# Crystals that contain selenium: calculated band gaps

We calculate the band gaps of 16 crystals that contain selenium with HSE12, using VASP, and collect the results in the table below. Before these calculations, another method, r2SCAN, relaxed the structures. You do not need a calculation for the mean atomic mass, since the formula already gives it.

```
crystal,structure,band gap (eV),mean atomic mass (u)
Al4Cu4Te3SeS4,P1,2.5,60
Al2CuAsSe2,I-4m2,2.2,58
Zn2Cu4GeSnSe8,Amm2,1.0,76
AlCd2AgSe4,Amm2,0.6,84
MoSe2,rutile,0.0,85
ZrHf3Se8,P2/m,0.9,105
ZrZnCu2Se4,I-42m,2.1,75
Ni4WMo3Se16,C2,0.0,82
AlCd2AgSe4,I-42m,2.2,84
Li2MgSiSe3S,Cm,3.8,42
AlCd2AgSe4,Pmm2,0.9,84
Ag3PSe4,Pmn2_1,1.8,84
Al2TeSeS,Cc,3.7,59
MgCu2SiSe3S,Cm,2.6,56
FeSe,rock salt,0.0,67
AlCuSeS,P-4,3.2,50
```

The mean band gap is 3.2 eV for the 5 crystals that contain sulfur and 1.1 eV for the rest. Sort the table by band gap, and the mean atomic mass mostly decreases along it. Compare AlCd2AgSe4 (I-42m) and FeSe: the band gap is 2.2 eV for AlCd2AgSe4 (I-42m) and 0.0 eV for FeSe, while the mean atomic mass is 84 u and 67 u. So AlCd2AgSe4 (I-42m) has the larger band gap but a higher mean atomic mass.